### Crystals that contain indium: calculated density, mean nearest-neighbour distance and Fermi velocity

The table lists the density, mean nearest-neighbour distance and Fermi velocity of 6 crystals that contain indium, as calculated at the PBE+SOC level with VASP. Unlike the other quantities, the mean atomic mass follows from the composition alone and was not obtained from the calculations.

| crystal | mean atomic mass (u) | density (g/cm³) | mean nearest-neighbour distance (Å) | mean Fermi velocity (×10⁵ m/s) |
|---|---|---|---|---|
| Al3In (Cu3Au type) | 49 | 4.232 | 3.0059 | 12.2 |
| InAg3 (Cu3Au type) | 110 | 9.601 | 2.9929 | 12.2 |
| InCu3 (Cu3Au type) | 76 | 8.783 | 2.7332 | 11.4 |
| InAu3 (Cu3Au type) | 176 | 15.581 | 2.9848 | 11.4 |
| In2Au (antifluorite) | 142 | 9.537 | 2.8894 | 11.1 |
| In2Pt (antifluorite) | 142 | 10.412 | 2.8020 | 10.3 |

- Of all entries, InAu3 has the highest density and Al3In the lowest, with 15.581 g/cm³ and 4.232 g/cm³ respectively.
- A higher mean atomic mass is, in most cases, accompanied by a higher density.
- In2Au goes against this: its mean atomic mass is higher than that of InAg3 (142 u against 110 u), yet its density is lower (9.537 g/cm³ against 9.601 g/cm³).